Point defects in crystals that contain copper: defect formation energy, outward shift of the neighbours and maximum shift of a host atom

Each of the 11 point defects in crystals that contain copper in the table was calculated with PET-OMat-S in UPET 0.3.1, and the table gives the resulting defect formation energy, outward shift of the neighbours and maximum shift of a host atom.

| crystal | crystal structure | defect | defect formation energy (eV) | mean outward shift of neighbours (Å) | max. shift of a host atom (Å) |
|---|---|---|---|---|---|
| GaCu3 | P6_3/mmc | Ga vacancy, cell of 23 atoms | 1.5 | −0.03 | 0.05 |
| Cu5Pt | Cmmm | Cu vacancy (site 2 of 3), cell of 35 atoms | 1.1 | −0.02 | 0.05 |
| Cu2O | P4_2/nnm | O vacancy, +0.8% biaxial strain in the (001) plane, cell of 23 atoms | 0.9 | −0.32 | 0.32 |
| Hf2Cu | I4/mmm | Cu-on-Hf antisite, −1% biaxial strain in the (001) plane, cell of 27 atoms | 0.9 | −0.03 | 0.07 |
| MgCu | P4mm | Cu vacancy (13-fold site), cell of 23 atoms | 0.8 | −0.05 | 0.12 |
| Al7Cu | C2/m | Al vacancy (site 3 of 4), cell of 23 atoms | 0.6 | −0.04 | 0.23 |
| CuAu | P4/mmm | Au-on-Cu antisite, cell of 32 atoms | 0.2 | 0.05 | 0.08 |
| AlCuAg | P3m1 | Ag-on-Cu antisite, cell of 27 atoms | 0.1 | 0.05 | 0.06 |
| SrCu4As2 | R-3m | Cu vacancy (next to 4 As and 6 Cu), cell of 27 atoms | 0.1 | −0.07 | 0.17 |
| Ni2Cu | CdI2 type | Ni-on-Cu antisite, cell of 27 atoms | 0.1 | −0.01 | 0.01 |
| Cu2AgPd | P4/mmm | Cu-on-Ag antisite, cell of 32 atoms | −0.1 | −0.06 | 0.07 |

In most pairs of crystals, the one with the larger outward shift of the neighbours has the smaller maximum shift of a host atom. A departure from this pattern is seen for the Au-on-Cu antisite in CuAu and the Ga vacancy in GaCu3. Their outward shifts of the neighbours are 0.05 Å and −0.03 Å, so the Au-on-Cu antisite in CuAu has the larger outward shift of the neighbours, but the maximum shifts of a host atom are 0.08 Å and 0.05 Å, so the maximum shift of a host atom of the Au-on-Cu antisite in CuAu is larger.

Each defect is treated as neutral, and its energy is taken for atoms exchanged with the pure elements.